This table gives calculated values of the minimum optical phonon frequency, Young's modulus and bulk modulus for 12 crystals of space group C2. The calculations used PET-OMat-S and were carried out in UPET 0.3.1.

```
crystal	min. optical phonon at Γ (cm⁻¹)	Young's modulus (GPa)	bulk modulus (GPa)
WSiGe2O8	35	33.1	10.50
CdHg5Te6	20	23.6	14.36
K2Hg3Ge2Se8	18	14.7	14.44
CdAg2SiSe2S2	34	42.6	50.47
Al2Cu2Se3S	59	79.1	68.59
V2AuRuO7	77	105.3	91.32
Al8Ag2PtRu	49	56.4	105.69
Cu2B2SeS3	77	147.1	106.55
Zr4Si7Ge	91	196.8	117.17
Si3Pb2C5	116	280.6	154.41
HfWSi2Ge2	101	240.2	154.81
Ta2W2MoN5	142	444.0	349.85
```

In general, the Young's modulus tends to be higher where the minimum optical phonon frequency is higher. WSiGe2O8 and CdAg2SiSe2S2 do not follow the tendency. The minimum optical phonon frequency is 35 cm⁻¹ for WSiGe2O8 and 34 cm⁻¹ for CdAg2SiSe2S2, so higher for WSiGe2O8, while the Young's modulus of WSiGe2O8 (33.1 GPa) is lower than that of CdAg2SiSe2S2 (42.6 GPa). The values of the minimum optical phonon frequency span the interval between 18 cm⁻¹, found for K2Hg3Ge2Se8, and 142 cm⁻¹, found for Ta2W2MoN5.